**Computed band gaps for crystals of three elements**

For 9 crystals of three elements, the band gaps were calculated with PW91 using GPAW, and the results are collected below. The geometries come from a prior relaxation with PBEsol. Unlike the calculated columns, the mean atomic mass comes from the formula.

\begin{tabular}{lrrr}
\hline
crystal & structure & mean atomic mass (u) & band gap (eV) \\
\hline
TaNbO5 & Pmn2\_1 & 50.6 & 2.12 \\
Pb2TeO5 & C2/c & 77.7 & 2.07 \\
Hf3TiO8 & Cmmm & 59.3 & 1.74 \\
ZrTiO4 & R-3m & 33.8 & 1.59 \\
Pb4Se3S & I4/mmm & 137.2 & 0.17 \\
Ta2Co9W & R3m & 89.7 & 0.00 \\
GeSn6C & Pm & 99.6 & 0.00 \\
CoReP & Pnma & 92.0 & 0.00 \\
Ta2VC2 & R-3m & 87.4 & 0.00 \\
\hline
\end{tabular}

A mean band gap of 1.88 eV holds for the 4 crystals that contain oxygen, compared with 0.03 eV for the remaining ones. Crystals with a higher mean atomic mass tend to have a smaller band gap. The trend does not hold for Pb4Se3S and Ta2Co9W, among others: Pb4Se3S has the higher mean atomic mass of the two (137.2 u against 89.7 u) but a larger band gap (0.17 eV against 0.00 eV).